Computed elastic constant C12 and elastic constant C33 of crystals that contain nitrogen

The table below lists elastic constant C12 and elastic constant C33 for 13 crystals that contain nitrogen. All values were calculated with PBEsol in Quantum ESPRESSO 7.5.

| crystal | structure | C12 (GPa) | C33 (GPa) |
|---|---|---|---|
| TaN | NiAs type | 243.17 | 675.38 |
| TiVN | P4/nmm | 187.75 | 449.05 |
| VMo3N4 | P-6m2 | 186.67 | 824.46 |
| Nb6C5N | P-31m | 182.82 | 592.83 |
| CaHfN2 | P4/nmm | 138.34 | 199.24 |
| MgIn2GeN4 | I-4 | 121.80 | 198.32 |
| Sn3N4 | P6_3/m | 109.06 | 263.19 |
| CdGeN2 | P3m1 | 91.39 | 318.51 |
| Al2PN | P-4m2 | 79.33 | 161.27 |
| SrMg2N2 | P-3m1 | 52.82 | 185.16 |
| SrCa2SbN | P4/mmm | 33.25 | 127.01 |
| SrCa2AsN | P4/mmm | 28.28 | 137.45 |
| Ca2MgAsN | P4/mmm | 17.80 | 163.03 |

TaN has the highest elastic constant C12 in the table, at 243.17 GPa. Ca2MgAsN has the lowest, at 17.80 GPa. Crystals with a higher elastic constant C12 mostly have a higher elastic constant C33 as well. Compare CaHfN2 and CdGeN2. Elastic constant C12: 138.34 GPa and 91.39 GPa. Elastic constant C33: 199.24 GPa and 318.51 GPa. So CaHfN2 has the higher elastic constant C12 but the lower elastic constant C33. Caveat: a calculated result does not mean the crystal can be made. Some of these crystals exist only on paper.